Crystals that contain gold, density and mean nearest-neighbour distance

Calculated density and mean nearest-neighbour distance for 12 crystals that contain gold (r2SCAN, VASP 6.6.1). Mean atomic mass comes straight from the formula, not from the calculations.

```
crystal,structure,density (g/cm³),mean atomic mass (u),mean nearest-neighbour distance (Å)
HfAu2Sn,Heusler,14.6,172.8,2.945
YAu3,Cu3Au type,13.9,170.0,3.059
InAuPd2,P4_2/mmc,12.9,131.2,2.785
AlAu,P4/nmm,11.1,112.0,2.565
NaAu4Sb2,R-3m,11.0,150.6,2.822
AuPdSn4Bi4,C2,9.9,161.4,2.865
In2AuSn2,C2/c,8.8,132.8,2.855
Au2Se3,Fdd2,8.8,126.2,2.493
AlAu2BSe4,I-4,7.2,93.5,2.256
AlGaAu2Se4,I-4,6.9,100.8,2.462
Ga2CuAuS4,I-4,5.5,66.0,2.319
K6Au2Si3Ge5,Pm,3.7,67.2,2.792
```

Range of density: from 3.7 g/cm³ for K6Au2Si3Ge5 up to 14.6 g/cm³ for HfAu2Sn. Where the mean atomic mass is higher, the density tends to be higher as well.

AuPdSn4Bi4 goes against this: its mean atomic mass is higher than that of InAuPd2 (161.4 u against 131.2 u), yet its density of 9.9 g/cm³ is lower than the 12.9 g/cm³ of InAuPd2. Why AuPdSn4Bi4 is less dense than InAuPd2 despite its heavier atoms: each atom takes up more space (27.1 Å³ against 16.8 Å³). Since density is mass over volume per atom, that accounts for it.